Calculations with PBE in GPAW 26.7.0 with local orbitals supplied the band gaps of the 8 crystals that contain cadmium shown in the table. The crystal structures were relaxed beforehand with PBEsol. Mean atomic masses in the table follow from the formulas and are not outputs of the calculations. Band gaps calculated with PBE are usually smaller than measured values.

```
crystal            band gap (eV)  mean atomic mass (u)
CaZnCd2F8 (Immm)             3.5                    40
Mg5Cd3S8 (P-4)               2.5                    45
CdS (P6_3mc)                 1.2                    72
ZnCdTe2 (P-4m2)              1.0                   108
Mg3Cd3TeS5 (P3m1)            0.3                    58
SrHfZnCd3Sb4 (Pm)            0.0                   116
Cd6SeS5 (P-3m1)              0.0                    76
Cd2AsI (R3m)                 0.0                   107
```

Crystals with a larger band gap generally have a lower mean atomic mass. ZnCdTe2 has a larger band gap than Cd6SeS5 (1.0 eV against 0.0 eV), yet its mean atomic mass is higher, at 108 u against 76 u.